For 17 crystals with the half-Heusler structure, the density and mean nearest-neighbour distance were calculated with CHGNet 0.3.0, using the chgnet package. The results are gathered in the table below. The mean atomic mass in the table is not a result of the calculations. It follows directly from the formula.

| crystal | mean atomic mass (u) | density (g/cm³) | mean nearest-neighbour distance (Å) |
|---|---|---|---|
| ScNiP | 44.9 | 4.870 | 2.461 |
| CeSO | 62.7 | 5.476 | 2.646 |
| ScNiSb | 75.1 | 6.499 | 2.654 |
| ScPdSb | 91.0 | 6.926 | 2.771 |
| ScNiBi | 104.2 | 8.442 | 2.713 |
| ScAuSn | 120.2 | 8.631 | 2.825 |
| YAuSn | 134.9 | 8.726 | 2.924 |
| TiPtSi | 90.3 | 8.806 | 2.551 |
| ScPtSb | 120.6 | 9.122 | 2.776 |
| ZrCoBi | 119.7 | 9.750 | 2.708 |
| TiPtSn | 120.6 | 9.997 | 2.692 |
| MnPtSb | 123.9 | 10.066 | 2.711 |
| MnIrSb | 123.0 | 10.510 | 2.665 |
| YPtBi | 164.3 | 10.583 | 2.929 |
| ErAuSn | 161.0 | 10.643 | 2.903 |
| GdPtBi | 187.1 | 11.843 | 2.946 |
| DyPtBi | 188.9 | 12.233 | 2.923 |

Of all the crystals listed, GdPtBi has the largest mean nearest-neighbour distance, at 2.946 Å. The smallest mean nearest-neighbour distance belongs to ScNiP, at 2.461 Å. Crystals with a higher mean atomic mass tend to have a larger mean nearest-neighbour distance as well. The tendency is not without exceptions. Compare MnIrSb with ScPdSb: the mean atomic mass of MnIrSb, 123.0 u, is higher than the 91.0 u of ScPdSb, and yet the mean nearest-neighbour distance of MnIrSb, 2.665 Å, is smaller than that of ScPdSb, 2.771 Å.